Films with (11-20) faces that contain carbon compared by surface energy and mean nearest-neighbour distance

Here are 16 films with (11-20) faces that contain carbon. Their surface energy and mean nearest-neighbour distance were calculated with PET-OMAD-S in UPET.

```
crystal           crystal structure   film  surface energy (J/m²)  mean nearest-neighbour distance (Å)
LiBC(11-20)                P6_3/mmc  4.1 Å                   3.11                               1.6932
Si3GeSnC3(11-20)               P3m1  8.5 Å                   1.03                               1.9513
SiC7(11-20)                    P3m1  6.6 Å                   2.05                               1.5199
VGaC2(11-20)                   P3m1  8.4 Å                   1.49                               1.8685
Hf2CN(11-20)                   R-3m  4.8 Å                   3.51                               2.2061
GeSnPb3C3(11-20)               P3m1  3.9 Å                   0.76                               2.1886
ZnGeSeC(11-20)                  R3m  5.3 Å                   0.64                               1.9816
GeSn3C2(11-20)                 P3m1  5.7 Å                   0.61                               2.0932
SiGe2C(11-20)                  P3m1  7.2 Å                   0.81                               2.0520
Ti2InC(11-20)              P6_3/mmc  6.2 Å                   2.33                               2.2512
LiMoC2(11-20)                  R-3m  9.2 Å                   1.35                               2.0066
TiNbAlC(11-20)                P-6m2  4.6 Å                   2.66                               2.2197
TiSiC2(11-20)                  P3m1  8.1 Å                   1.97                               1.8826
Si3SnC4(11-20)                  R3m  6.4 Å                   2.21                               1.8515
Zr2SnC(11-20)              P6_3/mmc  5.0 Å                   2.07                               2.3897
MoSiC2(11-20)                   R3m  4.7 Å                   2.12                               1.8613
```

The mean nearest-neighbour distance ranges from 1.5199 Å for SiC7(11-20) to 2.3897 Å for Zr2SnC(11-20). The surface energy says little about the mean nearest-neighbour distance here. Similar surface energy does not mean similar mean nearest-neighbour distance: SiC7(11-20) and Zr2SnC(11-20) have 2.05 J/m² and 2.07 J/m², but 1.5199 Å and 2.3897 Å.